Results for crystals that contain tellurium: Fermi velocity and net spin moment per atom

My calculations with LDA in FLEUR gave the Fermi velocity and net spin moment per atom of the 6 crystals that contain tellurium shown in the table. For the geometry of each crystal I used structures relaxed earlier with PBE.

| crystal | structure | mean Fermi velocity (×10⁵ m/s) | net moment per atom (μB) |
|---|---|---|---|
| MnCuTe2 | R-3m | 5.4 | 0.98 |
| MnCuTe2 | P-3m1 | 3.9 | 0.93 |
| Mn2TeS | P-6m2 | 3.0 | 0.00 |
| MnTe | NiAs type | 2.9 | 0.00 |
| CrTe | NiAs type | 2.6 | 0.00 |
| Mn2TeSe | P-4m2 | 2.0 | 2.41 |

I also checked whether the net spin moment per atom depends on the Fermi velocity, but the values in the table show no clear link. The Fermi velocity ranges from 2.0 ×10⁵ m/s for Mn2TeSe to 5.4 ×10⁵ m/s for MnCuTe2 (R-3m).